The data set covers 9 crystals of space group P-6m2. For each of them it gives the formation energy and density of states near the Fermi level, calculated with PBEsol using the unnamed code.

| crystal | formation energy (eV/atom) | DOS within 0.2 eV of the Fermi level (states/eV per atom) |
|---|---|---|
| ScGa3C3 | 0.62 | 0.56 |
| Ta3Cu5 | 0.36 | 0.98 |
| InNi4 | 0.28 | 1.50 |
| Au3Sb | 0.15 | 0.36 |
| TaVPC | 0.03 | 0.63 |
| Ba6InAg | -0.08 | 1.42 |
| Ti3Fe3Sn2 | -0.13 | 1.14 |
| Re3N | -0.14 | 0.44 |
| TiTa3N4 | -1.27 | 0.45 |

At the top end of the density of states near the Fermi level range stands InNi4 with 1.50 states/eV per atom. The bottom end is Au3Sb with 0.36 states/eV per atom. No clear connection between density of states near the Fermi level and formation energy can be seen in these data.